**Calculated work function and mean nearest-neighbour distance for films with (110) faces**

Calculations with r2SCAN in VASP gave the work function and mean nearest-neighbour distance listed here. The table holds 10 films with (110) faces.

```
crystal,crystal structure,film,work function (eV),mean nearest-neighbour distance (Å)
Ac(110),fcc,11.7 Å,2.7,3.898
LiBi(110),P4/mmm,14.2 Å,3.8,3.068
Pd3Sn10Pb2(110),–,"8 Å, Pb at the surface",4.0,2.701
Zr2Cu(110),I4/mmm,4.5 Å,3.9,2.619
W3Mo4(110),C2/m,8.6 Å,4.4,2.609
HfNiSn(110),half-Heusler,8.6 Å,4.2,2.539
AlRu2W(110),Heusler,4.3 Å,4.8,2.497
YN(110),rock salt,5.1 Å,2.7,2.369
NiSi(110),P2_13,9.5 Å,4.8,2.294
GaN(110),–,"8 Å, Ga at the surface",4.8,2.034
```

As a rule, a larger mean nearest-neighbour distance comes with a smaller work function. The rule is not strict. The tendency does not hold for Pd3Sn10Pb2(110) and YN(110). The mean nearest-neighbour distance is 2.701 Å for Pd3Sn10Pb2(110) and 2.369 Å for YN(110). The work function is 4.0 eV for Pd3Sn10Pb2(110) and 2.7 eV for YN(110), so larger for Pd3Sn10Pb2(110).